Here are 7 films with (001) faces that contain sulfur with their surface energy and band gap, all calculated with PBEsol in VASP.

| crystal | crystal structure | film | surface energy (J/m²) | band gap (eV) |
|---|---|---|---|---|
| CuAsS(001) | Pnma | 8.0 Å | 1.083 | 0.00 |
| ZrS2(001) | P2_1/c | 6.2 Å | 0.634 | 1.21 |
| Cu2S(001) | P4_32_12 | 13.0 Å | 0.610 | 0.94 |
| SrS(001) | rock salt | 17.9 Å | 0.439 | 2.28 |
| SnSO(001) | P2_13 | 5.7 Å | 0.381 | 0.55 |
| NiS2(001) | Pa-3 | 11.0 Å | 0.335 | 0.00 |
| K3SbS4(001) | I-43m | 11.5 Å | 0.247 | 2.17 |

The band gap tells you little about the surface energy here. The two show no clear link in this table. Of all the crystals here, CuAsS(001) comes out with the highest surface energy (1.083 J/m²), while K3SbS4(001) has the lowest (0.247 J/m²).